Distance to the site's neighbours, substitution energy and change in volume per atom of silver-doped crystals that contain sulfur

In the table below, 10 silver-doped crystals that contain sulfur are listed together with their distance to the site's neighbours, substitution energy and change in volume per atom, which were calculated with PBEsol using the unnamed code.

<table>
<tr><th>crystal</th><th>crystal structure</th><th>defect</th><th>mean distance to neighbours (Å)</th><th>substitution energy (eV)</th><th>change in volume (%)</th></tr>
<tr><td>In2S3</td><td>R-3c</td><td>Ag-doped, cell of 40 atoms</td><td>2.57</td><td>2.7</td><td>-0.52</td></tr>
<tr><td>ZnS</td><td>zinc blende</td><td>Ag-doped, cell of 54 atoms</td><td>2.44</td><td>2.4</td><td>0.50</td></tr>
<tr><td>MgCdSeS</td><td>P3m1</td><td>Ag-doped, cell of 36 atoms</td><td>2.52</td><td>2.2</td><td>-0.48</td></tr>
<tr><td>CuInS2</td><td>I-42d</td><td>Ag-doped, cell of 32 atoms</td><td>2.46</td><td>1.5</td><td>-0.94</td></tr>
<tr><td>Pb2SeS</td><td>P4/mmm</td><td>Ag-doped, cell of 32 atoms</td><td>2.91</td><td>1.5</td><td>-2.34</td></tr>
<tr><td>CdHgTeS</td><td>R3m</td><td>Ag-doped, cell of 28 atoms</td><td>2.63</td><td>1.1</td><td>-1.18</td></tr>
<tr><td>HgS</td><td>zinc blende</td><td>Ag-doped, cell of 54 atoms</td><td>2.47</td><td>0.7</td><td>-0.64</td></tr>
<tr><td>ZnCuS2</td><td>P3m1</td><td>Ag-doped, +2% biaxial strain in the (0001) plane, cell of 36 atoms</td><td>2.45</td><td>0.5</td><td>0.78</td></tr>
<tr><td>Cu2ZnSnS4</td><td>I-42m</td><td>Ag-doped, cell of 40 atoms</td><td>2.47</td><td>0.5</td><td>1.39</td></tr>
<tr><td>Cd2SnSeS2</td><td>I4mm</td><td>Ag-doped, cell of 30 atoms</td><td>2.75</td><td>0.5</td><td>-2.44</td></tr>
</table>

Of the crystals listed, Ag-doped Cu2ZnSnS4 has the largest change in volume per atom, at 1.39 %, and Ag-doped Cd2SnSeS2 the smallest, at -2.44 %. As a rule, the crystals with the larger change in volume per atom are those with the smaller distance to the site's neighbours. Ag-doped MgCdSeS and Ag-doped CuInS2 run against this tendency. Although Ag-doped MgCdSeS has the larger change in volume per atom (-0.48 %, compared with -0.94 % for Ag-doped CuInS2), its distance to the site's neighbours of 2.52 Å is larger than the 2.46 Å of Ag-doped CuInS2. Similarly, the tendency is not reproduced in the comparison of Ag-doped Cu2ZnSnS4 with Ag-doped ZnS. Of the two, Ag-doped Cu2ZnSnS4 has the larger change in volume per atom (1.39 %, compared with 0.50 % for Ag-doped ZnS), while its distance to the site's neighbours (2.47 Å) is larger than that of Ag-doped ZnS (2.44 Å). A mean change in volume per atom of 0.89 % is found for the 3 crystals that contain zinc, compared with -1.22 % for the rest.